## Point defects in crystals that contain antimony: maximum gap near the Fermi level and distance to the site's neighbours

Quantum ESPRESSO calculations at the PBEsol level gave the maximum gap near the Fermi level and distance to the site's neighbours of 7 point defects in crystals that contain antimony shown in the table.

```
crystal,crystal structure,defect,max. gap near the Fermi level (eV),mean distance to neighbours (Å)
Ge3Sb2O9,–,"Si-doped, sheet, cell of 28 atoms",4.09,1.633
BiSbO4,Cmmm,"Cl-doped, cell of 24 atoms",0.83,2.528
CoSbS,P2_13,25% Ni,0.37,2.435
Sr4Sb2O,I4/mmm,25% Bi,0.26,2.605
Ta3SbO10,Pmm2,10% F,0.55,1.960
Na3Sb,P6_3/mmc,"Sr-doped, cell of 24 atoms",0.35,3.503
GeSb2Te4,–,"12.5% Si, sheet",0.38,2.867
```

Crystals with a larger distance to the site's neighbours mostly have a smaller maximum gap near the Fermi level. This does not hold for Cl-doped BiSbO4 and CoSbS with 25% Ni: Cl-doped BiSbO4 has the larger distance to the site's neighbours of the two, 2.528 Å compared with 2.435 Å, while its maximum gap near the Fermi level of 0.83 eV is larger than the 0.37 eV of CoSbS with 25% Ni. The maximum gap near the Fermi level ranges from 0.26 eV for Sr4Sb2O with 25% Bi to 4.09 eV for Si-doped Ge3Sb2O9.